A survey of ionisation energy, electron affinity and band gap in films with (110) faces

The table below lists the calculated ionisation energy, electron affinity and band gap of 19 films with (110) faces. All values were obtained with PW91 in GPAW. All structures entered the calculations already relaxed, the relaxation having been done with PBE.

```json
[
  {"crystal": "Zn3SO2(110)", "crystal structure": "Cmc2_1", "film": "5.2 Å", "ionisation energy (eV)": 6.3, "electron affinity (eV)": 4.4, "band gap (eV)": 1.99},
  {"crystal": "ScPO4(110)", "crystal structure": "I4_1/amd", "film": "9.4 Å", "ionisation energy (eV)": 7.9, "electron affinity (eV)": 3.8, "band gap (eV)": 4.08},
  {"crystal": "Ga2AsP(110)", "crystal structure": "Pmc2_1", "film": "6.9 Å", "ionisation energy (eV)": 5.2, "electron affinity (eV)": 3.9, "band gap (eV)": 1.36},
  {"crystal": "ZnSiP2(110)", "crystal structure": "I-42d", "film": "13.4 Å", "ionisation energy (eV)": 5.6, "electron affinity (eV)": 4.7, "band gap (eV)": 0.91},
  {"crystal": "CdS(110)", "crystal structure": "zinc blende", "film": "12.6 Å", "ionisation energy (eV)": 6.1, "electron affinity (eV)": 4.6, "band gap (eV)": 1.48},
  {"crystal": "AlAs(110)", "crystal structure": "zinc blende", "film": "12.2 Å", "ionisation energy (eV)": 5.4, "electron affinity (eV)": 4.3, "band gap (eV)": 1.05},
  {"crystal": "SiGeO4(110)", "crystal structure": "C222_1", "film": "10.2 Å", "ionisation energy (eV)": 8.4, "electron affinity (eV)": 4.4, "band gap (eV)": 3.96},
  {"crystal": "SiO2(110)", "crystal structure": "rutile", "film": "12.0 Å", "ionisation energy (eV)": 8.0, "electron affinity (eV)": 4.1, "band gap (eV)": 3.95},
  {"crystal": "SiGe(110)", "crystal structure": "zinc blende", "film": "7.9 Å, H-capped", "ionisation energy (eV)": 4.6, "electron affinity (eV)": 3.2, "band gap (eV)": 1.37},
  {"crystal": "Li2O(110)", "crystal structure": "antifluorite", "film": "11.5 Å", "ionisation energy (eV)": 4.9, "electron affinity (eV)": 1.5, "band gap (eV)": 3.41},
  {"crystal": "In2BiAs(110)", "crystal structure": "–", "film": "10 Å, As at the surface", "ionisation energy (eV)": 4.7, "electron affinity (eV)": 4.5, "band gap (eV)": 0.19},
  {"crystal": "LiBO2(110)", "crystal structure": "I-42d", "film": "4.5 Å", "ionisation energy (eV)": 6.2, "electron affinity (eV)": 1.2, "band gap (eV)": 5.01},
  {"crystal": "SrF2(110)", "crystal structure": "fluorite", "film": "10.4 Å", "ionisation energy (eV)": 6.5, "electron affinity (eV)": 1.1, "band gap (eV)": 5.37},
  {"crystal": "InSb(110)", "crystal structure": "zinc blende", "film": "4.7 Å", "ionisation energy (eV)": 4.7, "electron affinity (eV)": 3.6, "band gap (eV)": 1.09},
  {"crystal": "AgGaS2(110)", "crystal structure": "I-42d", "film": "6.1 Å", "ionisation energy (eV)": 6.0, "electron affinity (eV)": 4.1, "band gap (eV)": 1.92},
  {"crystal": "GaN(110)", "crystal structure": "zinc blende", "film": "8.0 Å", "ionisation energy (eV)": 5.8, "electron affinity (eV)": 4.3, "band gap (eV)": 1.46},
  {"crystal": "Cs2PbCl6(110)", "crystal structure": "Fm-3m", "film": "15.3 Å", "ionisation energy (eV)": 7.3, "electron affinity (eV)": 6.0, "band gap (eV)": 1.39},
  {"crystal": "PbTe(110)", "crystal structure": "rock salt", "film": "18.6 Å", "ionisation energy (eV)": 4.8, "electron affinity (eV)": 4.0, "band gap (eV)": 0.79},
  {"crystal": "InBi(110)", "crystal structure": "–", "film": "10 Å, Bi at the surface", "ionisation energy (eV)": 4.2, "electron affinity (eV)": 4.0, "band gap (eV)": 0.19}
]
```

There is a general tendency for the ionisation energy to be higher where the band gap is larger. One departure from the rule concerns Li2O(110) and Cs2PbCl6(110). Although Li2O(110) has the larger band gap (3.41 eV, compared with 1.39 eV), its ionisation energy of 4.9 eV is lower than the 7.3 eV of Cs2PbCl6(110).